# Crystals of space group P1: lattice parameter c, density and lattice parameter b

These are my PBEsol+D3 results from SIESTA for 6 crystals of space group P1, listing the lattice parameter c, density and lattice parameter b of each.

| crystal | c (Å) | density (g/cm³) | b (Å) |
|---|---|---|---|
| Al2In4SbAs3P2 | 7.26 | 4.9 | 7.25 |
| Ga6Sb2AsP3 | 6.98 | 5.0 | 6.97 |
| MgZn2CdO4 | 6.54 | 5.2 | 6.53 |
| Ga6Sb2As3P | 7.07 | 5.3 | 7.07 |
| GeSnTe3S | 6.75 | 5.5 | 5.85 |
| GaAg2BTeSe3 | 6.43 | 6.2 | 6.05 |

I see a tendency for a larger lattice parameter b to come with a lower density, with a few entries that don't follow it. One case that doesn't fit is Ga6Sb2As3P compared with Ga6Sb2AsP3. The lattice parameter b of Ga6Sb2As3P is 7.07 Å and that of Ga6Sb2AsP3 is 6.97 Å, but the density of Ga6Sb2As3P (5.3 g/cm³) is higher than the 5.0 g/cm³ of Ga6Sb2AsP3. I get a mean density of 5.1 g/cm³ for the 3 crystals that contain phosphorus and 5.6 g/cm³ for all others.